This page collects band gap, electron affinity and ionisation energy for 11 films that contain germanium. All values come from PBEsol calculations in Quantum ESPRESSO.

| crystal | crystal structure | film | band gap (eV) | electron affinity (eV) | ionisation energy (eV) |
|---|---|---|---|---|---|
| GeSb2Se4(11-20) | R-3m | 7.7 Å | 0.6 | 4.22 | 4.787 |
| Si2Ge(010) | Imma | 17.5 Å, H-capped | 0.6 | 3.77 | 4.393 |
| Ge3N4(0001) | – | 8 Å, N at the surface | 0.8 | 5.25 | 6.012 |
| SiGe3(010) | Imm2 | 6.5 Å, H-capped | 0.8 | 3.66 | 4.484 |
| Ge15As2N18(0001) | – | 8 Å, As at the surface | 0.9 | 4.65 | 5.583 |
| SiGe(110) | zinc blende | 7.9 Å, H-capped | 1.1 | 3.40 | 4.542 |
| GeO2(100) | P4_2/mnm | 11.1 Å | 2.0 | 6.36 | 8.377 |
| NaGeNO(100) | Pca2_1 | 8.4 Å | 2.2 | 3.29 | 5.530 |
| SiGeO4(100) | Cmmm | 9.1 Å | 2.6 | 5.23 | 7.804 |
| TiGeO4(001) | P-42_1m | 5.9 Å | 2.9 | 5.07 | 7.943 |
| ZrGeO4(101) | I4_1/a | 4.4 Å | 3.3 | 3.75 | 7.052 |

Most crystals that have a higher ionisation energy also show a larger band gap. One departure is seen for GeO2(100), whose ionisation energy of 8.377 eV is higher than the 7.052 eV of ZrGeO4(101), while its band gap of 2.0 eV is smaller than the 3.3 eV of ZrGeO4(101).

We see the same break for Ge3N4(0001) compared with SiGe(110). The ionisation energy of Ge3N4(0001) is higher, at 6.012 eV against 4.542 eV for SiGe(110), while its band gap is smaller, at 0.8 eV against 1.1 eV. Averaging the band gap gives 2.6 eV over the 5 crystals that contain oxygen and 0.8 eV over the others.